## Data on crystals of space group P-62m: density of states near the Fermi level and formation energy

The values in this table are calculated density of states near the Fermi level and formation energy for 10 crystals of space group P-62m, obtained with r2SCAN as implemented in VASP 6.6.1. The column of mean atomic mass is derived from the formula alone and involves no calculation.

| crystal | DOS within 0.2 eV of the Fermi level (states/eV per atom) | formation energy (eV/atom) | mean atomic mass (u) |
|---|---|---|---|
| Ti5V | 1.37 | 0.0770 | 48 |
| Ti5Nb | 1.36 | 0.0592 | 55 |
| Ti5Ta | 1.35 | 0.0567 | 70 |
| In5AgTe3 | 0.34 | −0.0284 | 118 |
| Zn5Au | 0.15 | −0.1177 | 87 |
| MnFeAs | 0.37 | −0.2284 | 62 |
| Ta2NbC3 | 0.55 | −0.2420 | 82 |
| Ti3In3Ir2 | 0.32 | −0.6300 | 109 |
| YAgSn | 0.14 | −0.6643 | 105 |
| K2LiF6 | 1.74 | −1.7290 | 22 |

The highest density of states near the Fermi level in the table belongs to K2LiF6, at 1.74 states/eV per atom, and the lowest to YAgSn, at 0.14 states/eV per atom. The mean atomic mass and the density of states near the Fermi level tend to move in opposite directions: a higher mean atomic mass usually goes with a lower density of states near the Fermi level. The tendency does not hold for In5AgTe3 and Zn5Au. Although the mean atomic mass of In5AgTe3, 118 u, is higher than that of Zn5Au, 87 u, its density of states near the Fermi level of 0.34 states/eV per atom is higher than the 0.15 states/eV per atom of Zn5Au. Splitting the table gives a mean density of states near the Fermi level of 1.10 states/eV per atom for the 4 crystals that contain titanium and 0.55 states/eV per atom for all others.